For 12 films with (100) faces, the electron affinity and ionisation energy were calculated with WC in GPAW and are given in the table. The geometries used here come from an earlier relaxation with r2SCAN.

| crystal | crystal structure | film | electron affinity (eV) | ionisation energy (eV) |
|---|---|---|---|---|
| SiGeO4(100) | Cmmm | 12.3 Å | 5.23 | 8.007 |
| TiO2(100) | rutile | 11.5 Å | 5.53 | 7.600 |
| GaTlSe2(100) | I4/mcm | 8.0 Å | 4.87 | 5.672 |
| MgZn2Te3(100) | Imm2 | 4.4 Å | 2.82 | 5.587 |
| AlInAsP(100) | Pmn2_1 | 8.2 Å | 4.03 | 5.405 |
| P3N5(100) | Imm2 | 5.2 Å | 4.46 | 5.388 |
| MgHg2Te3(100) | I-4m2 | 9.2 Å | 4.16 | 5.186 |
| Al4InSb4P(100) | I-4 | 14.4 Å | 4.29 | 4.810 |
| CdSn4Se5(100) | I4/m | 9.3 Å | 3.74 | 4.450 |
| Ga2AgAsSe2(100) | I-4m2 | 4.0 Å | 4.25 | 4.313 |
| Si2GeSnC2(100) | I-4m2 | 3.5 Å | 3.66 | 4.039 |
| RbO(100) | Immm | 4.2 Å | 0.89 | 1.909 |

The electron affinity ranges from 0.89 eV for RbO(100) to 5.53 eV for TiO2(100). As a tendency, the electron affinity increases with the ionisation energy. Compared with Ga2AgAsSe2(100), MgZn2Te3(100) goes against the tendency. Its ionisation energy is higher (5.587 eV against 4.313 eV), but its electron affinity is smaller (2.82 eV against 4.25 eV). A similar exception appears for AlInAsP(100) relative to Al4InSb4P(100). Its ionisation energy is higher (5.405 eV against 4.810 eV), while its electron affinity is smaller (4.03 eV against 4.29 eV). The ionisation energy is almost equal for GaTlSe2(100) and MgZn2Te3(100), at 5.672 eV and 5.587 eV. Their electron affinities differ clearly, at 4.87 eV and 2.82 eV.